## Computed formation energy and lattice parameter c of crystals of space group P4_2/nmc that contain carbon

For 14 crystals of space group P4_2/nmc that contain carbon, we calculated formation energy and lattice parameter c with PBE as implemented in VASP 6.6.1, and the results are collected below.

| crystal | formation energy (eV/atom) | c (Å) |
|---|---|---|
| LaFe4C4 | 0.216 | 6.990 |
| NdCr4C4 | 0.196 | 7.370 |
| TbNi4C4 | 0.191 | 7.259 |
| HoNi4C4 | 0.188 | 7.256 |
| SmCo4C4 | 0.180 | 7.132 |
| ZrCo4C4 | 0.171 | 7.049 |
| YCo4C4 | 0.143 | 7.093 |
| TbFe4C4 | 0.127 | 6.922 |
| HoFe4C4 | 0.116 | 6.910 |
| ErFe4C4 | 0.112 | 6.905 |
| TmFe4C4 | 0.108 | 6.907 |
| YMn4C4 | 0.084 | 7.003 |
| ErMn4C4 | 0.073 | 6.986 |
| TmMn4C4 | 0.070 | 6.979 |

For the lattice parameter c, the extremes are NdCr4C4 (7.370 Å) and ErFe4C4 (6.905 Å). There is a clear tendency in the table for a larger lattice parameter c to come with a higher formation energy. The tendency does not hold for SmCo4C4 and LaFe4C4. The lattice parameter c is 7.132 Å for SmCo4C4 and 6.990 Å for LaFe4C4, while the formation energy is 0.180 eV/atom and 0.216 eV/atom respectively, so the formation energy of SmCo4C4 is lower. The 5 crystals that contain iron have a mean lattice parameter c of 6.927 Å, and the others one of 7.125 Å.